### Calculated distance to the site's neighbours, substitution energy and maximum gap near the Fermi level for point defects in crystals that contain oxygen

This entry collects distance to the site's neighbours, substitution energy and maximum gap near the Fermi level of 11 point defects in crystals that contain oxygen, each obtained with PBEsol in the unnamed plane-wave code.

```json
[
  {"crystal": "ScAlIn2O6", "crystal structure": "R3", "defect": "Y-doped, cell of 40 atoms", "mean distance to neighbours (Å)": 2.215, "substitution energy (eV)": -0.94, "max. gap near the Fermi level (eV)": 2.6},
  {"crystal": "LiTaO3", "crystal structure": "R3c", "defect": "Na-doped, cell of 40 atoms", "mean distance to neighbours (Å)": 2.318, "substitution energy (eV)": 0.73, "max. gap near the Fermi level (eV)": 3.7},
  {"crystal": "MgZnO2", "crystal structure": "R-3m", "defect": "Ga-doped, cell of 32 atoms", "mean distance to neighbours (Å)": 2.067, "substitution energy (eV)": 0.88, "max. gap near the Fermi level (eV)": 1.9},
  {"crystal": "ScTaPb2O6", "crystal structure": "Pmm2", "defect": "Bi-doped, cell of 40 atoms", "mean distance to neighbours (Å)": 2.497, "substitution energy (eV)": 1.40, "max. gap near the Fermi level (eV)": 2.4},
  {"crystal": "ZnGa2O4", "crystal structure": "spinel", "defect": "Ge-doped, cell of 28 atoms", "mean distance to neighbours (Å)": 2.090, "substitution energy (eV)": 2.29, "max. gap near the Fermi level (eV)": 1.1},
  {"crystal": "CaSc2O4", "crystal structure": "Cmcm", "defect": "Na-doped, cell of 42 atoms", "mean distance to neighbours (Å)": 2.443, "substitution energy (eV)": 4.69, "max. gap near the Fermi level (eV)": 2.9},
  {"crystal": "MgAlInO4", "crystal structure": "R3m", "defect": "Ge-doped, cell of 28 atoms", "mean distance to neighbours (Å)": 1.914, "substitution energy (eV)": 4.85, "max. gap near the Fermi level (eV)": 2.1},
  {"crystal": "Mg2ZnO3", "crystal structure": "P-3m1", "defect": "Cu-doped, cell of 48 atoms", "mean distance to neighbours (Å)": 2.124, "substitution energy (eV)": 4.88, "max. gap near the Fermi level (eV)": 1.3},
  {"crystal": "MgTa2O6", "crystal structure": "Pmn2_1", "defect": "N-doped, cell of 36 atoms", "mean distance to neighbours (Å)": 2.000, "substitution energy (eV)": 5.25, "max. gap near the Fermi level (eV)": 1.9},
  {"crystal": "Sc2O3", "crystal structure": "C2/m", "defect": "Se-doped, cell of 45 atoms", "mean distance to neighbours (Å)": 2.502, "substitution energy (eV)": 5.50, "max. gap near the Fermi level (eV)": 2.5},
  {"crystal": "LaAlO3", "crystal structure": "R-3c", "defect": "K-doped, cell of 40 atoms", "mean distance to neighbours (Å)": 2.752, "substitution energy (eV)": 8.11, "max. gap near the Fermi level (eV)": 3.9}
]
```

The maximum gap near the Fermi level ranges from 1.1 eV for Ge-doped ZnGa2O4 to 3.9 eV for K-doped LaAlO3. A larger maximum gap near the Fermi level generally goes with a larger distance to the site's neighbours across these crystals. Compare Na-doped LiTaO3 with Se-doped Sc2O3: the maximum gap near the Fermi level is 3.7 eV against 2.5 eV, while the distance to the site's neighbours is 2.318 Å against 2.502 Å, so the distance to the site's neighbours of Na-doped LiTaO3 is smaller despite its larger maximum gap near the Fermi level. For the 3 crystals that contain zinc, the mean maximum gap near the Fermi level comes to 1.4 eV, while the other crystals give 2.8 eV. Defect energies are given for neutral defects, with atoms exchanged with the pure elements.